**Maximum shift of a host atom, outward shift of the neighbours and defect formation energy for a set of point defects in crystals that contain oxygen**

Shown below are 7 point defects in crystals that contain oxygen with their maximum shift of a host atom, outward shift of the neighbours and defect formation energy. All values were calculated with MACE-MPA-0 using MACE.

```
crystal,crystal structure,defect,max. shift of a host atom (Å),mean outward shift of neighbours (Å),defect formation energy (eV)
Zr10Al6O,P-31m,"Al-on-Zr antisite (site 3 of 3), cell of 34 atoms",0.1,-0.04,0.04
HfSiO4,I4_1/amd,"Si vacancy, cell of 35 atoms",0.1,0.05,14.72
Y2O3,P-3m1,"O vacancy (4-fold site), cell of 29 atoms",0.2,0.09,-0.04
La2SeO2,P-3m1,"O vacancy, cell of 29 atoms",0.2,0.16,6.32
BaSrNb2O6,Fm-3m,"Nb vacancy, cell of 29 atoms",0.5,0.15,2.36
YTaSi2O8,I-4m2,"Ta-on-Si antisite (site 2 of 2), cell of 36 atoms",0.2,0.17,0.81
Li4SiO4,P-1,"O vacancy (site 3 of 4), cell of 53 atoms",0.3,-0.12,6.22
```

In this table, the outward shift of the neighbours and the defect formation energy show no clear relation to each other. Of the crystals in the table, the Si vacancy in HfSiO4 has the highest defect formation energy at 14.72 eV, and the O vacancy in Y2O3 has the lowest, at -0.04 eV. Each defect is neutral, and its energy is given for exchange of atoms with the pure elements.